This table gives calculated outward shift of the neighbours and density of states near the Fermi level of 6 thorium vacancies. The calculations were done with r2SCAN in the unnamed code.

| crystal | crystal structure | defect | mean outward shift of neighbours (Å) | DOS within 0.4 eV of the Fermi level (states/eV per atom) |
|---|---|---|---|---|
| ThCu2H2 | P6/mmm | Th vacancy, cell of 29 atoms | 0.06 | 0.374 |
| ThAl2Au2 | P4/nmm | Th vacancy, cell of 29 atoms | 0.00 | 0.447 |
| Th3Y | Cu3Au type | Th vacancy, cell of 31 atoms | 0.00 | 1.502 |
| ThSi2 | I4_1/amd | Th vacancy, cell of 29 atoms | −0.03 | 0.609 |
| ThRu3B2 | P6/mmm | Th vacancy, cell of 35 atoms | −0.04 | 0.626 |
| Th3HfPd12 | P-3m1 | Th vacancy (site 1 of 2), cell of 31 atoms | −0.07 | 0.262 |

Across these crystals, the outward shift of the neighbours varies without a clear dependence on the density of states near the Fermi level.